# Crystals of space group I4/m that contain oxygen compared by minimum direct gaps

Here we turn to 7 crystals of space group I4/m that contain oxygen. Their minimum direct gaps, as calculated with GLLB-SC in GPAW, are listed in the table that follows. All crystal structures had first been relaxed with PBEsol, and the calculations were then carried out on those structures. Only the mean atomic mass stands apart from the calculated values, because it is determined by the formula.

| crystal | minimum direct gap (eV) | mean atomic mass (u) |
|---|---|---|
| SnPbO3 | 3.19 | 75 |
| HfTiPb2O6 | 4.00 | 74 |
| Ba2CaWO6 | 5.28 | 59 |
| Sr2TiSnO6 | 5.34 | 44 |
| Sr2TaInO6 | 6.85 | 57 |
| Sr2ZrSnO6 | 7.01 | 48 |
| Sr2HfSnO6 | 7.21 | 57 |

In most cases, a crystal with a higher mean atomic mass has a smaller minimum direct gap, though this should be read as a tendency rather than a strict rule. The tendency does not hold for Sr2HfSnO6 and Sr2TiSnO6. With a higher mean atomic mass (57 u against 44 u), Sr2HfSnO6 still has a larger minimum direct gap (7.21 eV against 5.34 eV). In the table, Sr2HfSnO6 has the largest minimum direct gap and SnPbO3 the smallest, with values of 7.21 eV and 3.19 eV respectively. Splitting the table into the 4 crystals that contain strontium and those that do not, we find mean values of the minimum direct gap of 6.60 eV and 4.16 eV respectively. In the series Sr2TiSnO6 5.34 eV, Sr2ZrSnO6 7.01 eV, Sr2HfSnO6 7.21 eV, only one element changes, moving down a group of the periodic table, and the minimum direct gap rises at every step.